Crystals of three elements: Fermi velocity, maximum atomic spin moment and degree of spin polarisation near the Fermi level

What follows is a table of Fermi velocity, maximum atomic spin moment and degree of spin polarisation near the Fermi level for 9 crystals of three elements, computed with r2SCAN+rVV10 in VASP 6.6.1. The crystal structures themselves had been relaxed beforehand with a different method, PBE.

```
crystal,mean Fermi velocity (×10⁵ m/s),max. spin moment of an atom (μB),degree of spin polarisation (%)
Ni2PdPt (I4/mmm),3.05,0.9,70.8
CoAg2Sb (Heusler),5.47,2.0,12.2
CoAg2Pb (Heusler),8.38,2.0,16.8
Co2NiRu (Pmm2),2.77,2.0,26.9
Co2NiIr (R-3m),3.13,2.0,69.4
Cr2AsP (P-6m2),4.50,2.9,41.5
Cr2BiP (P-6m2),4.08,3.4,12.7
MnZnNi2 (Pmmm),5.78,3.7,0.7
FeNiO2 (P4/mmm),1.45,3.8,100.0
```

On the whole, the Fermi velocity goes down as the degree of spin polarisation near the Fermi level goes up: where the degree of spin polarisation near the Fermi level is higher, the Fermi velocity is mostly lower. Compare CoAg2Pb with CoAg2Sb: the degree of spin polarisation near the Fermi level is 16.8 % for CoAg2Pb and 12.2 % for CoAg2Sb, so CoAg2Pb has the higher degree of spin polarisation near the Fermi level. Even so, its Fermi velocity of 8.38 ×10⁵ m/s is higher than the 5.47 ×10⁵ m/s of CoAg2Sb.